Table of band gap on the k-point mesh and maximum atomic spin moment for crystals of space group Fmm2 that contain oxygen

The following band gap on the k-point mesh and maximum atomic spin moment of 15 crystals of space group Fmm2 that contain oxygen were calculated with VASP at the PBE+U level. A gap below 0.1 eV counts as zero. Values of mean atomic mass come from the chemical formula rather than from the calculations.

```
crystal	gap on the k-point mesh (eV)	max. spin moment of an atom (μB)	mean atomic mass (u)
Sr4V2AgO9	0.0	0.65	44.0
Ba2Sr2V3O10	0.4	1.00	44.9
Ba4V3O10	0.5	1.01	50.7
KBa2Co3O6	0.6	1.73	48.9
Sr4Ni6TeO16	1.8	2.04	40.2
Sr4Ni6MoO16	1.8	2.04	39.1
Ba4Cr6WO16	1.4	2.85	48.2
Ca4Cr6MoO16	1.4	2.86	30.5
Sr4ScMn2O9	0.0	3.58	40.6
Ca4Mn6O13	0.5	3.69	30.3
Ca4Mn6WO16	0.8	3.72	34.4
Sr4Fe6TeO16	1.9	4.20	39.6
Mg4Fe6O13	2.9	4.20	27.8
Ca4Fe6O13	3.1	4.21	30.6
Sr4Fe6O13	3.0	4.21	38.8
```

As a rule, though not strictly, the maximum atomic spin moment falls as the mean atomic mass rises in this table. Compare Sr4Fe6TeO16 with Ca4Cr6MoO16: the mean atomic mass is 39.6 u against 30.5 u, while the maximum atomic spin moment is 4.20 μB against 2.86 μB, so the maximum atomic spin moment of Sr4Fe6TeO16 is larger despite its higher mean atomic mass. A close mean atomic mass, 40.2 u against 39.6 u, does not give Sr4Ni6TeO16 and Sr4Fe6TeO16 a close maximum atomic spin moment, which is 2.04 μB against 4.20 μB. Averaged over the 3 crystals that contain vanadium, the maximum atomic spin moment is 0.89 μB, compared with 3.28 μB for the rest.